Calculated lattice parameter a and Fermi velocity for crystals of the CsCl type

What you see in the table are the lattice parameter a and Fermi velocity of 10 crystals of the CsCl type, calculated with PBEsol+SOC using VASP. We didn't compute the mean atomic mass. It is set by the formula of each crystal.

| crystal | a (Å) | mean Fermi velocity (×10⁵ m/s) | mean atomic mass (u) |
|---|---|---|---|
| BeAu | 2.923 | 12.8 | 102.99 |
| VRe | 3.007 | 5.1 | 118.58 |
| VMo | 3.037 | 6.9 | 73.45 |
| TiRu | 3.044 | 6.9 | 74.47 |
| VW | 3.045 | 5.8 | 117.39 |
| GaPd | 3.065 | 8.8 | 88.07 |
| ScRu | 3.169 | 5.1 | 73.01 |
| HfRu | 3.202 | 6.7 | 139.78 |
| InPd | 3.247 | 10.0 | 110.62 |
| LiIn | 3.337 | 12.0 | 60.88 |

The lattice parameter a is largest for LiIn (3.337 Å) and smallest for BeAu (2.923 Å). The lattice parameter a and the mean atomic mass seem unrelated for these crystals, at least in any way the table makes clear. For the 3 crystals that contain vanadium, the lattice parameter a averages 3.030 Å, compared with 3.141 Å for the remaining ones. Take VMo and VW, with lattice parameter a values of 3.037 Å and 3.045 Å. Those are nearly the same, but the mean atomic mass comes out as 73.45 u for VMo and 117.39 u for VW.